**Calculated minimum direct gaps, crystals of space group P3m1**

I computed minimum direct gaps for 14 crystals of space group P3m1 with MGGAC, using VASP 6.6.1. The results are in the table. I relaxed all crystal structures with r2SCAN before these calculations. The mean atomic mass follows from the formula alone.

```json
[
  {"crystal": "GaAl3N4", "mean atomic mass (u)": 25.84, "minimum direct gap (eV)": 4.3},
  {"crystal": "ScAl3N4", "mean atomic mass (u)": 22.74, "minimum direct gap (eV)": 3.5},
  {"crystal": "Al5InP6", "mean atomic mass (u)": 36.30, "minimum direct gap (eV)": 2.8},
  {"crystal": "Al5InAs6", "mean atomic mass (u)": 58.27, "minimum direct gap (eV)": 2.3},
  {"crystal": "MgCd2Se3", "mean atomic mass (u)": 81.01, "minimum direct gap (eV)": 2.2},
  {"crystal": "Al5InN6", "mean atomic mass (u)": 27.81, "minimum direct gap (eV)": 2.0},
  {"crystal": "Al3InN4", "mean atomic mass (u)": 31.47, "minimum direct gap (eV)": 2.0},
  {"crystal": "GaAgO2", "mean atomic mass (u)": 52.40, "minimum direct gap (eV)": 2.0},
  {"crystal": "AgGaS2", "mean atomic mass (u)": 60.43, "minimum direct gap (eV)": 1.9},
  {"crystal": "Y2AlInN4", "mean atomic mass (u)": 46.96, "minimum direct gap (eV)": 1.7},
  {"crystal": "Al5InSb6", "mean atomic mass (u)": 81.69, "minimum direct gap (eV)": 1.6},
  {"crystal": "Zn3Te2S", "mean atomic mass (u)": 80.57, "minimum direct gap (eV)": 1.4},
  {"crystal": "GaAgSe2", "mean atomic mass (u)": 83.88, "minimum direct gap (eV)": 1.3},
  {"crystal": "Cd3Te2S", "mean atomic mass (u)": 104.08, "minimum direct gap (eV)": 1.2}
]
```

A higher mean atomic mass tends to go with a smaller minimum direct gap, though not in every case. One exception: MgCd2Se3 has a higher mean atomic mass than Y2AlInN4, 81.01 u against 46.96 u, but its minimum direct gap is larger, 2.2 eV against 1.7 eV. GaAl3N4 has the largest minimum direct gap in the table, 4.3 eV. Cd3Te2S has the smallest, 1.2 eV.